# Calculated minimum direct gaps across crystals that contain gallium

Using VASP 6.6.1 with r2SCAN, we calculated the minimum direct gaps of 14 crystals that contain gallium, and the results are collected in the table. Prior to these calculations, PBE was used to relax the structures. Values of mean atomic mass follow from the formula alone.

\begin{tabular}{lrr}
\hline
crystal & mean atomic mass (u) & minimum direct gap (eV) \\
\hline
AlGaSe3 (R-3) & 66.72 & 0.47 \\
LiGaIr4O8 (F-43m) & 69.54 & 0.72 \\
AlGa3Se6 (Cm) & 71.00 & 1.05 \\
Zn3GaInO6 (R3m) & 43.33 & 1.39 \\
Ga2InBN4 (Cm) & 40.14 & 1.44 \\
AlGaS3 (C2/m) & 38.58 & 1.97 \\
AlGa2AsP2 (Imm2) & 50.55 & 2.00 \\
GaN (wurtzite) & 41.87 & 2.11 \\
YAlGa4N6 (P3m1) & 39.90 & 2.16 \\
Sc2GaInN4 (P2/m) & 41.31 & 2.29 \\
Zn2Al3GaO8 (Cm) & 29.24 & 2.75 \\
Ga2O3 (Ia-3) & 37.49 & 2.91 \\
Sc3AlGa2N6 (P3m1) & 32.11 & 2.98 \\
LuYGa2O6 (I-42m) & 49.93 & 4.23 \\
\hline
\end{tabular}

Crystals with a larger minimum direct gap mostly have a lower mean atomic mass, though there are exceptions. Consider LuYGa2O6 and AlGaS3. Although the minimum direct gap of LuYGa2O6 is larger (4.23 eV against 1.97 eV), its mean atomic mass is higher: 49.93 u against 38.58 u. Values of minimum direct gap range from 0.47 eV for AlGaSe3 up to 4.23 eV for LuYGa2O6.